Single layers and their electron affinity and maximum atomic spin moment

Below you'll find the electron affinity and maximum atomic spin moment of 6 single layers. Everything was calculated in VASP at the SCAN level. Before any of this, the crystal structures were relaxed using PBEsol.

```
crystal   electron affinity (eV)  max. spin moment of an atom (μB)
MnNi2Cl6                    4.74                             4.508
CdNi2Cl6                    4.71                             1.586
NiCl2                       4.67                             1.574
CrCl3                       4.49                             2.890
CrBr3                       4.40                             2.953
CrI3                        4.23                             3.082
```

There's no obvious trend connecting electron affinity with maximum atomic spin moment in these data.